### Calculated elastic constant C13 and longitudinal speed of sound of crystals that contain oxygen

Here the calculated elastic constant C13 and longitudinal speed of sound are shown for 9 crystals that contain oxygen. The values come from MACE-MPA-0+D3(BJ) calculations carried out in MACE 0.3.16.

\begin{tabular}{lrrr}
\hline
crystal & structure & C13 (GPa) & longitudinal speed of sound (km/s) \\
\hline
InPO4 & I4\_1/amd & 145.8 & 6.843 \\
LaIn2AsO6 & P-3m1 & 85.7 & 5.352 \\
Yb2SO & P4/mmm & 39.5 & 4.256 \\
YAlO3 & R-3 & 101.2 & 7.544 \\
ScAl2Ga2In3O12 & R3 & 96.5 & 6.876 \\
CsCdP3O6 & R3 & 24.0 & 3.780 \\
Li8SnO6 & P6\_3cm & 51.6 & 6.881 \\
LaIn2SbO6 & P-3m1 & 92.7 & 5.385 \\
Zn2AlGa3O8 & R-3m & 106.7 & 7.063 \\
\hline
\end{tabular}

In this table, a higher longitudinal speed of sound mostly goes along with a higher elastic constant C13. One exception is YAlO3 compared with InPO4: its longitudinal speed of sound is higher, 7.544 km/s against 6.843 km/s, but its elastic constant C13 of 101.2 GPa is lower than the 145.8 GPa of InPO4. Li8SnO6 and LaIn2SbO6 also depart from the tendency: the longitudinal speed of sound is higher for Li8SnO6 (6.881 km/s) than for LaIn2SbO6 (5.385 km/s), whereas the elastic constant C13 is lower for Li8SnO6 (51.6 GPa) than for LaIn2SbO6 (92.7 GPa).